### Data on point defects in crystals that contain oxygen: maximum atomic spin moment and maximum gap near the Fermi level

This table collects calculated maximum atomic spin moment and maximum gap near the Fermi level for 8 point defects in crystals that contain oxygen, obtained with PBE as implemented in GPAW 26.7.0. The crystal structures were relaxed with r2SCAN before these calculations.

```
crystal,crystal structure,defect,max. spin moment of an atom (μB),max. gap near the Fermi level (eV)
MgSiO3,R3c,"Si vacancy, cell of 39 atoms",0.33,5.40
SiO2,C2,6.25% N,0.28,4.25
Si2GeO6,C2,"Ge vacancy, cell of 35 atoms",0.55,3.43
Mg5ZnO6,P31m,"Mg vacancy (site 2 of 2), cell of 35 atoms",0.21,2.90
NaNO3,R-3c,16.7% F,0.19,2.44
ZnWO4,P2/c,12.5% N,0.27,1.49
HfGe3O8,Cmmm,12.5% N,0.33,1.12
BaSnO3,cubic perovskite,25% Au,0.45,0.31
```

No clear connection between maximum atomic spin moment and maximum gap near the Fermi level appears in these data. The maximum atomic spin moment ranges from 0.19 μB for NaNO3 with 16.7% F to 0.55 μB for the Ge vacancy in Si2GeO6.